## Point defects in crystals that contain tellurium: maximum shift of a host atom and defect formation energy from calculation

The maximum shift of a host atom and defect formation energy shown for these 12 point defects in crystals that contain tellurium are calculated values, obtained with PET-OMat-S+D3(BJ) in UPET 0.3.1.

```
crystal      crystal structure                                                defect  max. shift of a host atom (Å)  defect formation energy (eV)
WMoTeS3                   P3m1                    S-on-Mo antisite, cell of 24 atoms                          0.127                           5.7
W2TeSe3                   P3m1            W vacancy (next to 6 Se), cell of 23 atoms                          0.073                           4.3
WMoTeSe3                  P3m1     Se-on-W antisite (next to 6 Se), cell of 36 atoms                          0.166                           3.9
Cd6TeSe2S3                  Cm            Cd vacancy (site 6 of 6), cell of 35 atoms                          0.272                           3.1
CdHgTeS                   P3m1                           S vacancy, cell of 35 atoms                          0.741                           2.3
Ga2TeS2                 I4_1md                   Ga-on-Te antisite, cell of 30 atoms                          0.067                           1.9
Al2TeSe                    R3m  Al vacancy (next to 1 Al and 3 Te), cell of 51 atoms                          1.275                           1.5
Sb6Te8Se                    Cm            Sb vacancy (site 4 of 6), cell of 29 atoms                          0.165                           1.3
Mo4Te2Se3S3               P3m1      Se-on-S antisite (site 1 of 3), cell of 36 atoms                          0.046                           0.4
ZnCdTeSe                   R3m                   Cd-on-Zn antisite, cell of 28 atoms                          0.153                           0.2
BiSb3Te4Se2                 Cm     Bi-on-Sb antisite (site 2 of 3), cell of 30 atoms                          0.072                          -0.3
Cd4TeSeS2                   Pm                   Se-on-Te antisite, cell of 32 atoms                          0.145                          -0.5
```

The highest defect formation energy in the table belongs to the S-on-Mo antisite in WMoTeS3, at 5.7 eV, and the lowest defect formation energy to the Se-on-Te antisite in Cd4TeSeS2, at -0.5 eV. Knowing the defect formation energy of a crystal here says little about its maximum shift of a host atom. The energies given are those of neutral defects, where atoms are exchanged with the pure elements.